Volume per atom and formation energy of crystals of space group Cmmm

We ran PBE calculations in VASP on 17 crystals of space group Cmmm, and what you see in the table are the resulting volume per atom and formation energy. Unlike the other values, the mean atomic mass doesn't come from a calculation. The formula fixes it.

| crystal | volume per atom (Å³) | mean atomic mass (u) | formation energy (eV/atom) |
|---|---|---|---|
| HfTa | 20.0 | 179.7 | 0.165 |
| ZrTa | 20.2 | 136.1 | 0.154 |
| TiTa | 17.7 | 114.4 | 0.064 |
| In3Sn | 27.7 | 115.8 | 0.009 |
| HfVSi2 | 15.2 | 71.4 | -0.311 |
| Dy4Ni13C4 | 12.9 | 69.6 | -0.351 |
| NbBiN2Cl2 | 19.2 | 66.8 | -0.360 |
| Lu4Ni13B4 | 13.0 | 71.7 | -0.397 |
| Al8CoCuPt2 | 16.8 | 60.7 | -0.422 |
| Lu3V2MnGe6 | 17.6 | 93.1 | -0.532 |
| Nd3Ni2Sn7 | 24.4 | 115.1 | -0.571 |
| YAl2InN4 | 11.6 | 39.2 | -0.612 |
| SmNiSi3 | 16.9 | 58.7 | -0.677 |
| GeSnS2O2 | 15.9 | 47.9 | -0.705 |
| YSc2AlN4 | 11.6 | 32.7 | -1.562 |
| MnSiO4 | 8.8 | 24.5 | -2.128 |
| Ti3TaO8 | 11.1 | 37.7 | -2.977 |

For volume per atom, the two ends are In3Sn at 27.7 Å³ and MnSiO4 at 8.8 Å³. A crystal with a higher mean atomic mass here usually also has a larger volume per atom, though it isn't a strict rule. Against the trend, Lu4Ni13B4 has a higher mean atomic mass than SmNiSi3, 71.7 u against 58.7 u, and a volume per atom that is smaller, 13.0 Å³ against 16.9 Å³. Here's a series where only one element changes, moving down its group: TiTa 17.7 Å³, ZrTa 20.2 Å³, HfTa 20.0 Å³. The volume per atom goes up at some steps and down at others.

One thing to keep in mind: PBE volumes usually run slightly large, which pushes the densities slightly low. It is worth keeping in mind that some of these crystals exist only on paper. The calculations say nothing about whether each one can actually be made.